**Fermi velocity and volume per atom of crystals that contain gallium**

We ran PBEsol calculations in VASP for 6 crystals that contain gallium and report their Fermi velocity and volume per atom in the following table.

\begin{tabular}{lrr}
\hline
crystal & mean Fermi velocity (×10⁵ m/s) & volume per atom (Å³) \\
\hline
Ta2AlGa (Pmmm) & 5.7 & 16.21 \\
GaPd3 (Cu3Au type) & 3.3 & 14.36 \\
GaBSbP (R3m) & 10.2 & 17.85 \\
LuGa2Pt (P4/mmm) & 7.4 & 17.27 \\
GaPt2Re (Heusler) & 2.9 & 15.03 \\
ScVGa2 (Pmmm) & 3.0 & 15.54 \\
\hline
\end{tabular}

Of all entries, GaBSbP has the largest volume per atom (17.85 Å³), while GaPd3 has the smallest (14.36 Å³). In most cases, the crystal with the higher Fermi velocity also has the larger volume per atom. Against the tendency, the volume per atom of GaPd3 is smaller than that of GaPt2Re (14.36 Å³ against 15.03 Å³), even though GaPd3 has the higher Fermi velocity (3.3 ×10⁵ m/s against 2.9 ×10⁵ m/s).